Table of band gaps for crystals that contain oxygen

I calculated the band gaps of 7 crystals that contain oxygen with PBE in Quantum ESPRESSO, and the table below lists the results. All geometries come from an earlier relaxation with PBEsol. Mean atomic masses follow from the formulas alone.

```
crystal             mean atomic mass (u)  band gap (eV)
NaHO (R3m)                         13.33            3.5
CsAlSiO4 (Pna2_1)                  36.00            4.8
Zr4GeO10 (I4/mmm)                  39.83            0.3
Zr2HfNbO8 (Pmm2)                   48.49            0.0
ZrHfO4 (P4/mmm)                    55.62            3.4
Ba3SiO5 (I4/mcm)                   57.79            3.6
SrNb2Pb3O9 (P-3m1)                 69.27            2.7
```

I get the smallest band gap for Zr2HfNbO8 (0.0 eV) and the largest band gap for CsAlSiO4 (4.8 eV). There is no clear trend linking the band gap to the mean atomic mass across these rows. The 3 crystals that contain zirconium have a mean band gap of 1.2 eV, the others one of 3.6 eV.